Below are calculated values of the maximum atomic spin moment and density of states near the Fermi level for 11 point defects in crystals that contain cobalt, obtained with LAK in VASP 6.6.1. Each structure was first relaxed with PBEsol, and these calculations started from the result.

```
crystal       crystal structure                                                      defect  max. spin moment of an atom (μB)  DOS within 0.4 eV of the Fermi level (states/eV per atom)
Co3RuSi4                     R3                                                      25% Al                               0.8                                                       0.20
Nb3Co3Si2Ge                 P-6                                                      25% Ga                               1.4                                                       0.61
TaAlCo2                  P4/mmm                                                      25% Cu                               1.5                                                       0.53
Co3NiSi4                 P4/mmm                                                    16.7% Fe                               1.5                                                       0.32
TaNbAlCo                  F-43m                                   W-doped, cell of 32 atoms                               1.6                                                       0.63
CoRuSi                    P-62m                                                    16.7% Ni                               1.8                                                       0.59
V2CoNiSi2                   R3m  V-on-Si antisite (next to 1 Co and 3 Ni), cell of 24 atoms                               1.9                                                       0.32
Co                          fcc                            H interstitial, cell of 28 atoms                               1.9                                                       0.58
Co5Ru2Si2Ge2               P3m1                                                      20% Al                               2.0                                                       0.50
CoCu2                  fluorite                                                      25% Ru                               2.0                                                       0.45
Fe7Co                     Im-3m                                                    14.3% Zn                               2.8                                                       0.32
```

Within this table, the density of states near the Fermi level and the maximum atomic spin moment show no clear relation to each other. Across the table, the density of states near the Fermi level ranges from 0.20 states/eV per atom for Co3RuSi4 with 25% Al to 0.63 states/eV per atom for W-doped TaNbAlCo.